# Results for crystals that contain strontium: volume per atom, minimum direct gap and maximum zone-centre phonon frequency without LO shift

The table below lists the volume per atom, minimum direct gap and maximum zone-centre phonon frequency without LO shift of 12 crystals that contain strontium, which I calculated with PBEsol in VASP.

```
crystal            volume per atom (Å³)  minimum direct gap (eV)  max. phonon at Γ, no LO shift (cm⁻¹)
SrHfTiPbO6 (Pmm2)                  13.1                    2.817                                 800.2
Sr3AsCl3 (Pm-3m)                   31.2                    1.482                                 179.0
SrPbO3 (I4/mcm)                    14.8                    0.211                                 623.1
SrMoS4 (I4_1/a)                    25.1                    0.760                                 488.9
SrHfO3 (Imma)                      13.4                    4.064                                 820.4
SrCdAsI (Pmm2)                     40.6                    1.256                                 234.5
SrBrF (P6_3/mmc)                   22.3                    4.830                                 295.9
SrHfO3 (P4mm)                      13.8                    3.978                                 596.3
BaSrZr2O6 (Pmm2)                   14.4                    3.456                                 752.1
Sr2ScBiO6 (R-3)                    13.8                    2.152                                 694.4
SrZrO3 (R-3c)                      13.8                    3.720                                 792.8
SrSnS2 (Pmm2)                      25.5                    0.228                                 236.1
```

Looking at the maximum zone-centre phonon frequencies without LO shift and volumes per atom together, a higher maximum zone-centre phonon frequency without LO shift is mostly accompanied by a smaller volume per atom. This does not hold for BaSrZr2O6 and SrHfO3 (P4mm). Although the maximum zone-centre phonon frequency without LO shift of BaSrZr2O6 is higher (752.1 cm⁻¹ compared with 596.3 cm⁻¹), its volume per atom of 14.4 Å³ is larger than the 13.8 Å³ of SrHfO3 (P4mm). In this set, the maximum zone-centre phonon frequency without LO shift is highest for SrHfO3 (Imma) and lowest for Sr3AsCl3. Although their maximum zone-centre phonon frequencies without LO shift are almost equal, at 234.5 cm⁻¹ for SrCdAsI and 236.1 cm⁻¹ for SrSnS2, the volume per atom differs clearly: 40.6 Å³ against 25.5 Å³.